This table collects calculated formation energy, volume per atom and density for 12 crystals of two elements. The calculations were carried out in Quantum ESPRESSO with PBE.

```
crystal           formation energy (eV/atom)  volume per atom (Å³)  density (g/cm³)
HfO2 (P4_2/nmc)                       -3.495                11.336           10.278
CoAg (R-3m)                            0.438                14.591            9.492
ZrO2 (Pca2_1)                         -3.415                11.602            5.878
Li7Mg (Im-3m)                         -0.020                20.220            0.748
RuP4 (P-1)                            -0.476                15.766            4.739
WP (zinc blende)                       0.575                19.916            8.956
MnCd (CsCl type)                       0.266                17.747            7.829
InP (R-3m)                            -0.141                26.634            4.545
GaSi3 (Fm-3m)                          0.467                15.658            4.082
RhSe2 (Pa-3)                          -0.399                18.751            7.700
CoPd (WC type)                         0.091                13.451           10.207
Si3Ge (P3m1)                           0.028                21.151            3.079
```

The formation energy is highest for WP, at 0.575 eV/atom, and lowest for HfO2, at -3.495 eV/atom. In this table there is no clear relationship between the volume per atom and the formation energy. PBE usually gives volumes slightly larger than measured ones, and so densities that are slightly too low.